### Calculated band gap, electron affinity and ionisation energy of films with (010) faces

We calculated the band gap, electron affinity and ionisation energy of 18 films with (010) faces with PBE in CP2K 2026.2. The results are collected in the table below. Before these calculations, the structures had been relaxed with PBEsol, which is a different method.

```json
[
  {"crystal": "ZrTiS4(010)", "crystal structure": "P2_1/m", "film": "5.5 Å", "band gap (eV)": 0.519, "electron affinity (eV)": 5.7, "ionisation energy (eV)": 6.19},
  {"crystal": "GaCuTeSe(010)", "crystal structure": "Cc", "film": "12.3 Å", "band gap (eV)": 0.883, "electron affinity (eV)": 4.0, "ionisation energy (eV)": 4.84},
  {"crystal": "Al2In3SbP4(010)", "crystal structure": "Cm", "film": "6.2 Å", "band gap (eV)": 0.539, "electron affinity (eV)": 4.8, "ionisation energy (eV)": 5.31},
  {"crystal": "Si4GeC(010)", "crystal structure": "Imm2", "film": "3.6 Å", "band gap (eV)": 0.309, "electron affinity (eV)": 4.3, "ionisation energy (eV)": 4.61},
  {"crystal": "Al5As3P2(010)", "crystal structure": "Cm", "film": "7.9 Å", "band gap (eV)": 1.240, "electron affinity (eV)": 4.2, "ionisation energy (eV)": 5.46},
  {"crystal": "ZnSb(010)", "crystal structure": "Pbca", "film": "7.7 Å", "band gap (eV)": 0.551, "electron affinity (eV)": 3.9, "ionisation energy (eV)": 4.44},
  {"crystal": "Si2Ge3Sn(010)", "crystal structure": "Cm", "film": "4.0 Å, H-capped", "band gap (eV)": 2.022, "electron affinity (eV)": 2.7, "ionisation energy (eV)": 4.69},
  {"crystal": "CaMgSi(010)", "crystal structure": "–", "film": "9 Å, Mg at the surface", "band gap (eV)": 0.314, "electron affinity (eV)": 3.1, "ionisation energy (eV)": 3.43},
  {"crystal": "Ga2AsN(010)", "crystal structure": "Cm", "film": "10.7 Å", "band gap (eV)": 1.330, "electron affinity (eV)": 3.9, "ionisation energy (eV)": 5.25},
  {"crystal": "Cd2SnO4(010)", "crystal structure": "Pbam", "film": "10.0 Å", "band gap (eV)": 0.692, "electron affinity (eV)": 5.2, "ionisation energy (eV)": 5.92},
  {"crystal": "SiGe5(010)", "crystal structure": "Imm2", "film": "12.0 Å, H-capped", "band gap (eV)": 0.758, "electron affinity (eV)": 3.7, "ionisation energy (eV)": 4.45},
  {"crystal": "GeSnO4(010)", "crystal structure": "Cmmm", "film": "6.6 Å", "band gap (eV)": 1.263, "electron affinity (eV)": 6.6, "ionisation energy (eV)": 7.88},
  {"crystal": "CuAgSnSe3(010)", "crystal structure": "Cm", "film": "4.1 Å", "band gap (eV)": 0.616, "electron affinity (eV)": 4.5, "ionisation energy (eV)": 5.08},
  {"crystal": "SiGe(010)", "crystal structure": "Cm", "film": "5.9 Å, H-capped", "band gap (eV)": 1.496, "electron affinity (eV)": 3.3, "ionisation energy (eV)": 4.77},
  {"crystal": "Ge5Te3S2(010)", "crystal structure": "Cm", "film": "8.0 Å", "band gap (eV)": 0.777, "electron affinity (eV)": 3.9, "ionisation energy (eV)": 4.72},
  {"crystal": "AlBN2(010)", "crystal structure": "Pmc2_1", "film": "20.1 Å", "band gap (eV)": 2.043, "electron affinity (eV)": 3.2, "ionisation energy (eV)": 5.28},
  {"crystal": "SiGe3Sn2(010)", "crystal structure": "Cm", "film": "8.4 Å, H-capped", "band gap (eV)": 1.035, "electron affinity (eV)": 3.2, "ionisation energy (eV)": 4.25},
  {"crystal": "NbGaO4(010)", "crystal structure": "Cmmm", "film": "10.0 Å", "band gap (eV)": 1.657, "electron affinity (eV)": 5.7, "ionisation energy (eV)": 7.33}
]
```

GeSnO4(010) has the highest ionisation energy, 7.88 eV. CaMgSi(010) has the lowest, 3.43 eV. The electron affinity and the ionisation energy tend to rise together: a larger electron affinity usually goes with a higher ionisation energy. The tendency does not hold for Si4GeC(010) and AlBN2(010). For Si4GeC(010), the electron affinity is 4.3 eV and the ionisation energy is 4.61 eV. For AlBN2(010), they are 3.2 eV and 5.28 eV. So Si4GeC(010) has the larger electron affinity but the lower ionisation energy. The 3 crystals that contain oxygen have a mean ionisation energy of 7.04 eV. The mean for the other crystals is 4.85 eV.